Rhenium-doped crystals that contain silicon: change in volume per atom, substitution energy and distance to the site's neighbours

This section reports change in volume per atom, substitution energy and distance to the site's neighbours of 9 rhenium-doped crystals that contain silicon, computed with PET-OMat-S in UPET 0.3.1.

| crystal | crystal structure | defect | change in volume (%) | substitution energy (eV) | mean distance to neighbours (Å) |
|---|---|---|---|---|---|
| NbSi2 | I4/mmm | Re-doped, cell of 27 atoms | -1.5 | -0.2 | 2.661 |
| W4MoSi10 | Fmmm | Re-doped, cell of 45 atoms | -0.3 | -0.1 | 2.626 |
| PtSi | Pnma | Re-doped, cell of 32 atoms | -0.4 | 0.8 | 2.663 |
| HfSiO4 | I4_1/amd | Re-doped, cell of 48 atoms | -0.4 | 9.5 | 2.194 |
| Si3N4 | P31c | Re-doped, cell of 28 atoms | 3.1 | 5.8 | 1.962 |
| WSiGe | Pmmn | Re-doped, cell of 24 atoms | -0.3 | 0.1 | 2.694 |
| NiSi2 | fluorite | Re-doped, cell of 48 atoms | 0.2 | 1.1 | 2.565 |
| SiC | P6_3mc | Re-doped, cell of 32 atoms | 1.5 | 4.4 | 1.992 |
| SiO2 | P4_2/mnm | Re-doped, cell of 48 atoms | 2.7 | 6.0 | 1.968 |

At the upper end of the change in volume per atom range is Re-doped Si3N4 with 3.1 %. At the lower end is Re-doped NbSi2 with -1.5 %. There is a tendency for the change in volume per atom to be smaller in crystals whose distance to the site's neighbours is larger, with some exceptions. A counterexample is Re-doped W4MoSi10 against Re-doped HfSiO4: its distance to the site's neighbours is larger (2.626 Å against 2.194 Å), but its change in volume per atom of -0.3 % is larger than the -0.4 % of Re-doped HfSiO4. The same inconsistency appears for Re-doped WSiGe relative to Re-doped NbSi2. Re-doped WSiGe has the larger distance to the site's neighbours (2.694 Å vs. 2.661 Å), whereas its change in volume per atom is larger (-0.3 % vs. -1.5 %). Only neutral defects are considered. Atoms are exchanged with the pure elements.